I ran RPBE calculations in SIESTA for 6 films that contain vanadium, and the table collects the resulting density of states near the Fermi level and work function. Before these calculations, the structures had been relaxed with a different method, LDA.

| crystal | crystal structure | film | DOS within 0.2 eV of the Fermi level (states/eV per atom) | work function (eV) |
|---|---|---|---|---|
| Sc2VN3(10-10) | P-3m1 | 7.9 Å | 0.42 | 2.4 |
| Hf2V3Si10(001) | – | 10 Å, Hf at the surface | 0.60 | 2.6 |
| Nb2V3Si10(001) | – | 10 Å, Nb at the surface | 0.63 | 3.4 |
| Ta2V3Si10(001) | – | 10 Å, Ta at the surface | 0.63 | 3.6 |
| VSi2(001) | – | 10 Å, V at the surface | 0.77 | 4.0 |
| VIrO4(100) | Cmmm | 9.4 Å | 0.69 | 5.6 |

- Crystals with a higher density of states near the Fermi level tend to have a larger work function as well, though this is a tendency rather than a strict rule.
- VSi2(001) and VIrO4(100) are a case where the trend breaks. Although VSi2(001) has the higher density of states near the Fermi level, at 0.77 states/eV per atom versus 0.69 states/eV per atom, its work function is smaller, at 4.0 eV versus 5.6 eV.
- Of all the entries, VSi2(001) comes out with the highest density of states near the Fermi level (0.77 states/eV per atom) and Sc2VN3(10-10) with the lowest (0.42 states/eV per atom).